Crystals of space group P-6m2 that contain tellurium: formation energy, density and lattice parameter a

The table lists 9 crystals of space group P-6m2 that contain tellurium with their formation energy, density and lattice parameter a. We calculate all values with optB88-vdW in CP2K.

\begin{tabular}{lrrr}
\hline
crystal & formation energy (eV/atom) & density (g/cm³) & a (Å) \\
\hline
TiMo3Te8 & -0.3219 & 6.74 & 3.67 \\
ZnPbTe2 & -0.2301 & 5.54 & 4.40 \\
WMo3Te8 & -0.1245 & 7.58 & 3.62 \\
WTeSe & -0.2529 & 8.93 & 3.48 \\
WMoTe2S2 & -0.5092 & 7.40 & 3.39 \\
Na6TeC & 0.0942 & 2.27 & 5.07 \\
Na6GeTe & -0.3958 & 2.40 & 5.32 \\
TiWTe2S2 & -0.6598 & 6.71 & 3.40 \\
W3MoTe2Se6 & -0.3941 & 8.35 & 3.41 \\
\hline
\end{tabular}

The density and the lattice parameter a tend to move in opposite directions. A higher density usually goes with a smaller lattice parameter a. An exception is WMo3Te8 against TiWTe2S2. Its density is higher (7.58 g/cm³ against 6.71 g/cm³), yet its lattice parameter a is larger (3.62 Å against 3.40 Å). WMoTe2S2 shows the smallest lattice parameter a, 3.39 Å. Na6GeTe shows the largest, 5.32 Å. Not every crystal here is known to be makeable. These calculations do not settle that, and some crystals exist only on paper.